Crystals that contain silicon and their maximum atomic spin moments

Below are maximum atomic spin moments of 11 crystals that contain silicon, calculated with LDA using VASP 6.6.1. The structures used here had earlier been relaxed with PBE. The mean atomic mass follows directly from each formula and is not a result of the calculations.

\begin{tabular}{lrr}
\hline
crystal & mean atomic mass (u) & max. spin moment of an atom (μB) \\
\hline
Fe2SiO4 (spinel) & 29.11 & 3.5 \\
Fe7Si4 (P-6m2) & 45.75 & 2.0 \\
CaMnSi (P4/nmm) & 41.03 & 1.9 \\
Mn2FeSiC (P4/mmm) & 41.16 & 0.8 \\
VCo2Si (Heusler) & 49.22 & 0.8 \\
VSiSnC (Pmm2) & 52.44 & 0.6 \\
Co3PtSiGe (Pm) & 78.77 & 0.6 \\
CePtSi2 (Cmcm) & 97.84 & 0.2 \\
Ru4SiGe (P-6m2) & 84.17 & 0.0 \\
TiNi6SiGe5 (P-6m2) & 60.87 & 0.0 \\
Zr3RuW2Si3 (Amm2) & 91.85 & 0.0 \\
\hline
\end{tabular}

On the whole, mean atomic mass runs against maximum atomic spin moment: where the maximum atomic spin moment is larger, the mean atomic mass tends to be lower. CePtSi2 and Ru4SiGe go against this: CePtSi2 has the larger maximum atomic spin moment of the two (0.2 μB against 0.0 μB), yet its mean atomic mass is higher, 97.84 u against 84.17 u. Split by whether they contain iron, the crystals differ in mean maximum atomic spin moment: 2.1 μB for those 3, 0.5 μB for the others. Such calculations leave open whether all of these crystals can be made, since some exist only on paper.